## Minimum direct gaps calculated for crystals of space group R3m

r2SCAN+D4 calculations with VASP were performed for 8 crystals of space group R3m, and the resulting minimum direct gaps are given in the table. The crystal structures had been relaxed beforehand with PBEsol. Mean atomic masses were obtained from the formulae rather than from the calculations.

```
crystal     minimum direct gap (eV)  mean atomic mass (u)
MgZnTe2                         1.9                  86.2
NaBiSeS                         1.8                  85.8
LiSbSeO                         2.2                  55.9
GaAlN2                          3.2                  31.2
Zn2Cd5Se6S                      1.2                  85.6
Zn5SeS4                         2.2                  53.4
Al4AsP3                         2.6                  34.5
AlGa4Sb5                        0.6                  91.5
```

The upper end of the minimum direct gap range is occupied by GaAlN2 (3.2 eV) and the lower end by AlGa4Sb5 (0.6 eV). As a general tendency, crystals whose mean atomic mass is higher have a smaller minimum direct gap. This tendency is not followed by MgZnTe2 and Zn2Cd5Se6S. Although the mean atomic mass of MgZnTe2 is higher (86.2 u against 85.6 u), its minimum direct gap of 1.9 eV is larger than the 1.2 eV of Zn2Cd5Se6S. The synthesisability of these crystals is not addressed by calculations of this type, and a number of them are purely hypothetical.